A computational survey of Young's modulus and formation energy in crystals that contain antimony

We report the Young's modulus and formation energy of 12 crystals that contain antimony. All values were obtained from PET-OMAD-S calculations performed with UPET.

```json
[
  {"crystal": "Mg3Sb2As2P2 (Cmm2)", "Young's modulus (GPa)": 26.24, "formation energy (eV/atom)": -0.0966},
  {"crystal": "GaIn5Sb6 (P3m1)", "Young's modulus (GPa)": 50.16, "formation energy (eV/atom)": -0.0690},
  {"crystal": "Ga2In3Sb3As2 (R3m)", "Young's modulus (GPa)": 56.27, "formation energy (eV/atom)": -0.0810},
  {"crystal": "AlIn3Sb3As (Pmm2)", "Young's modulus (GPa)": 58.95, "formation energy (eV/atom)": -0.1050},
  {"crystal": "AlGaIn2Sb4 (Cm)", "Young's modulus (GPa)": 61.26, "formation energy (eV/atom)": -0.0809},
  {"crystal": "AlIn7Sb3As2P3 (Pm)", "Young's modulus (GPa)": 63.13, "formation energy (eV/atom)": -0.1474},
  {"crystal": "AlGa2InSb3As (Cm)", "Young's modulus (GPa)": 65.12, "formation energy (eV/atom)": -0.1186},
  {"crystal": "Al2InSbAs2 (I-4m2)", "Young's modulus (GPa)": 74.13, "formation energy (eV/atom)": -0.2322},
  {"crystal": "Ga4Sb2AsP (R3m)", "Young's modulus (GPa)": 76.87, "formation energy (eV/atom)": -0.1900},
  {"crystal": "Zn2Sn2SbP3 (C2)", "Young's modulus (GPa)": 80.18, "formation energy (eV/atom)": -0.1174},
  {"crystal": "Ga3SbAs2 (Imm2)", "Young's modulus (GPa)": 89.80, "formation energy (eV/atom)": -0.2360},
  {"crystal": "Sc4Sb3P (Pm-3m)", "Young's modulus (GPa)": 99.90, "formation energy (eV/atom)": -1.0456}
]
```

Among the crystals considered, GaIn5Sb6 has the highest formation energy (−0.0690 eV/atom), while Sc4Sb3P has the lowest (−1.0456 eV/atom). The data indicate an inverse tendency: where the formation energy is higher, the Young's modulus is mostly lower. One departure from the trend concerns AlGaIn2Sb4 and Mg3Sb2As2P2: the formation energy of AlGaIn2Sb4 is higher (−0.0809 eV/atom versus −0.0966 eV/atom), yet its Young's modulus (61.26 GPa) is higher than that of Mg3Sb2As2P2 (26.24 GPa).